Computed mean nearest-neighbour distance and surface energy for a set of films that contain sulfur

The table below lists the mean nearest-neighbour distance and surface energy of 14 films that contain sulfur, calculated with PET-OMat-S in UPET.

\begin{tabular}{lrrrr}
\hline
crystal & crystal structure & film & mean nearest-neighbour distance (Å) & surface energy (J/m²) \\
\hline
CuBiS2(100) & Pnma & 6.2 Å & 2.358 & 0.13 \\
Pb2TeS(110) & P4/mmm & 9.5 Å & 3.007 & 0.15 \\
BaTaS3(10-10) & P6\_3/mmc & 12.0 Å & 2.636 & 0.16 \\
AgBiS(010) & Pnma & 6.6 Å & 2.478 & 0.18 \\
Pb5TeS4(110) & C2/m & 8.2 Å & 2.767 & 0.29 \\
PbSnS2(010) & Amm2 & 10.3 Å & 2.612 & 0.34 \\
Zn3SeS2(11-20) & P3m1 & 7.7 Å & 2.324 & 0.35 \\
CdS(110) & zinc blende & 8.4 Å & 2.508 & 0.35 \\
Mg3Te2S(11-20) & P-3m1 & 8.0 Å & 2.607 & 0.37 \\
Ga4CdAs4S(11-20) & R3m & 8.0 Å & 2.442 & 0.49 \\
TiCrS2(10-10) & P-3m1 & 8.8 Å & 2.409 & 0.61 \\
YNbSN2(11-20) & P-6m2 & 7.3 Å & 2.152 & 0.72 \\
FeS2(001) & Pa-3 & 10.7 Å & 2.178 & 0.97 \\
CoMo2S4(100) & C2/m & 11.0 Å & 2.269 & 2.31 \\
\hline
\end{tabular}

The surface energy is highest for CoMo2S4(100) (2.31 J/m²) and lowest for CuBiS2(100) (0.13 J/m²). The surface energy tends to be lower where the mean nearest-neighbour distance is larger, although the trend is not strict. One departure from the trend involves PbSnS2(010) and CuBiS2(100): PbSnS2(010) has the larger mean nearest-neighbour distance of the two (2.612 Å versus 2.358 Å) but the higher surface energy (0.34 J/m² versus 0.13 J/m²).